# Band gaps of crystals that contain calcium

Using Elk and PBEsol, the band gaps were calculated for 7 crystals that contain calcium. The results are tabulated below. The mean atomic mass is not a calculated result but follows directly from the chemical formula.

```
crystal            band gap (eV)  mean atomic mass (u)
CaCl2 (fluorite)           4.701                 36.99
CaO (rock salt)            3.540                 28.04
Ca2OsH6 (Fm-3m)            2.642                 30.71
SrCaO4 (I422)              2.622                 31.95
CaMg2As2 (P-3m1)           1.149                 47.71
Ba2CaBiN (P4/mmm)          0.000                107.55
CaLaBi (I4/mmm)            0.000                129.32
```

The band gaps and mean atomic masses broadly run against each other: where the band gap is larger, the mean atomic mass is mostly lower. One departure concerns CaCl2 and Ca2OsH6. The band gap is 4.701 eV for CaCl2 and 2.642 eV for Ca2OsH6, while the mean atomic mass is 36.99 u and 30.71 u respectively, so the mean atomic mass of CaCl2 is higher despite the larger band gap.